**Calculated density of states near the Fermi level and formation energy of crystals of space group R3m**

Calculations with PBEsol in Quantum ESPRESSO 7.5 provide the density of states near the Fermi level and formation energy of the 9 crystals of space group R3m gathered in the table below. These results do not establish that each crystal can be made, since calculations of this kind cannot show that. Some of the crystals exist only on paper.

```
crystal     DOS within 0.2 eV of the Fermi level (states/eV per atom)  formation energy (eV/atom)
Ni3Sn2IN                                                         0.46                       0.003
Sn6BiAs                                                          0.44                       0.002
Sc2Hf3BC4                                                        0.43                      -0.632
Zr2Hf3CN4                                                        0.31                      -1.797
InCuAg2Au                                                        0.29                       0.077
Ga5AsN4                                                          0.18                      -0.330
Si2GeC2                                                          0.13                       0.222
Si3GeSn2C4                                                       0.11                       0.418
Si7C                                                             0.09                       0.225
```

The densities of states near the Fermi level range from 0.09 states/eV per atom for Si7C up to 0.46 states/eV per atom for Ni3Sn2IN. The density of states near the Fermi level broadly moves against the formation energy, so that crystals whose formation energy is higher tend to have a density of states near the Fermi level that is lower. The tendency does not hold everywhere. Compared with Zr2Hf3CN4, Ni3Sn2IN has the higher formation energy (0.003 eV/atom against -1.797 eV/atom) but a density of states near the Fermi level that is higher, 0.46 states/eV per atom against 0.31 states/eV per atom. Averaged over the 3 crystals that contain silicon, the density of states near the Fermi level comes to 0.11 states/eV per atom, compared with 0.35 states/eV per atom for the remainder.